This table gives the density, shear modulus and mean nearest-neighbour distance of 6 crystals of space group Pmn2_1 that contain lead. The values are results of calculations with PET-OMAD-S in UPET.

| crystal | density (g/cm³) | shear modulus (GPa) | mean nearest-neighbour distance (Å) |
|---|---|---|---|
| Si2Ge3Pb | 5.50 | 31.11 | 2.43 |
| SiGe2Pb | 6.12 | 26.78 | 2.47 |
| GePb2C | 8.59 | 23.81 | 2.41 |
| CuAg2Pb | 11.11 | 22.45 | 2.78 |
| ZnCu2PbS4 | 5.44 | 22.27 | 2.31 |
| MgPb2S3 | 6.18 | 21.69 | 2.66 |

The density and the mean nearest-neighbour distance tend to rise together. Where the density is higher, the mean nearest-neighbour distance is mostly larger too. GePb2C is an exception. Its density is higher than that of SiGe2Pb (8.59 g/cm³ against 6.12 g/cm³). Yet its mean nearest-neighbour distance, 2.41 Å, is smaller than that of SiGe2Pb, 2.47 Å. The density spans a range from 5.44 g/cm³ for ZnCu2PbS4 to 11.11 g/cm³ for CuAg2Pb.